Sheets that contain tellurium: band gap, effective electron mass and effective hole mass

The 8 sheets that contain tellurium in the following table are characterised by their band gap, effective electron mass and effective hole mass, each value being the result of a calculation with LDA in GPAW. The crystal structures used here had been relaxed beforehand with r2SCAN.

| crystal | band gap (eV) | electron mass (mₑ) | hole mass (mₑ) |
|---|---|---|---|
| Al8Te4Se3S | 1.576 | 0.40 | 0.234 |
| Mo2TeS3 | 1.377 | 0.49 | 1.490 |
| Mo2TeSe2S | 1.344 | 0.48 | 0.632 |
| Al8Te4SeS3 | 1.265 | 0.42 | 0.217 |
| Mo4Te3Se4S | 1.237 | 0.63 | 0.666 |
| Al2TeS | 1.204 | 0.45 | 0.213 |
| MoTeSe | 1.114 | 0.58 | 0.631 |
| VReTe4 | 0.600 | 0.89 | 1.275 |

The effective hole mass broadly follows the effective electron mass, so that crystals whose effective electron mass is larger tend to have an effective hole mass that is larger too. The tendency does not hold everywhere. Compared with Mo2TeS3, Mo4Te3Se4S has the larger effective electron mass (0.63 mₑ against 0.49 mₑ) but an effective hole mass that is smaller, 0.666 mₑ against 1.490 mₑ. The tendency is broken as well by Al2TeS and Al8Te4Se3S. Of the two, Al2TeS has the larger effective electron mass (0.45 mₑ against 0.40 mₑ), whereas its effective hole mass is smaller: 0.213 mₑ for Al2TeS and 0.234 mₑ for Al8Te4Se3S.